## Calculated density and mean nearest-neighbour distance for crystals of space group I-4

For 10 crystals of space group I-4, the density and mean nearest-neighbour distance given below were calculated with PET-MAD-S 1.6 using UPET. The mean atomic mass is not a result of the calculations. It follows from the formula.

```
crystal     density (g/cm³)  mean atomic mass (u)  mean nearest-neighbour distance (Å)
LiH2N                  1.22                  5.74                               1.2832
HfTiGe2O8              6.99                 41.63                               1.8206
Hf2VAlO8               7.60                 46.91                               1.8281
Mg2SiSnAs4             4.02                 61.89                               2.4615
CdCu2SiSe4             5.38                 72.93                               2.3812
CdAg2SiSe4             5.42                 84.01                               2.4306
AlGaCdTe4              5.19                102.79                               2.6665
CdAu2SiSe4             7.02                106.29                               2.4220
In2CuAgTe4             5.89                113.93                               2.6735
GaAuGeTe4              6.47                121.39                               2.6452
```

Among these crystals, LiH2N has the lowest density, 1.22 g/cm³, while that of Hf2VAlO8 is highest, 7.60 g/cm³. Sorting the crystals by mean atomic mass gives no clear pattern in their density. Replacing one element by the next one down its group raises the density each time: CdCu2SiSe4 5.38 g/cm³, CdAg2SiSe4 5.42 g/cm³, CdAu2SiSe4 7.02 g/cm³.